**Computed density of states near the Fermi level and outward shift of the neighbours of silicon vacancies**

The table lists density of states near the Fermi level and outward shift of the neighbours for 10 silicon vacancies. All values were calculated with PBE in the unnamed code.

```
crystal     crystal structure                                                     defect  DOS within 0.4 eV of the Fermi level (states/eV per atom)  mean outward shift of neighbours (Å)
SiGe5Sn2                  R3m                               Si vacancy, cell of 31 atoms                                                       0.24                                −0.470
Co2NiSi6               I4/mmm                Si vacancy (next to 4 Co), cell of 44 atoms                                                       0.28                                −0.117
HfTi7Si8                   Pm                 Si vacancy (site 1 of 8), cell of 31 atoms                                                       0.54                                −0.029
HfSi                     Pnma                               Si vacancy, cell of 31 atoms                                                       0.41                                −0.027
TiSi                     Pnma                               Si vacancy, cell of 31 atoms                                                       0.58                                −0.021
W2MoSi6                  Fmmm  Si vacancy (next to 1 Mo, 5 Si and 4 W), cell of 26 atoms                                                       0.35                                −0.008
Nb3WSi8                  Immm                 Si vacancy (site 1 of 3), cell of 35 atoms                                                       0.37                                 0.032
CoPt3Si4                   Pm       Si vacancy (next to 1 Co and 5 Pt), cell of 31 atoms                                                       0.30                                 0.038
V3Co2NiSi3               P3m1       Si vacancy (next to 1 Co and 3 Ni), cell of 35 atoms                                                       0.69                                 0.045
Si10SnC                    Cm                Si vacancy (site 8 of 10), cell of 23 atoms                                                       0.17                                 0.217
```

Across this table, knowing the density of states near the Fermi level of a crystal says little about its outward shift of the neighbours. Of the crystals in the table, the Si vacancy in Si10SnC has the largest outward shift of the neighbours, at 0.217 Å. The smallest outward shift of the neighbours belongs to the Si vacancy in SiGe5Sn2, at −0.470 Å.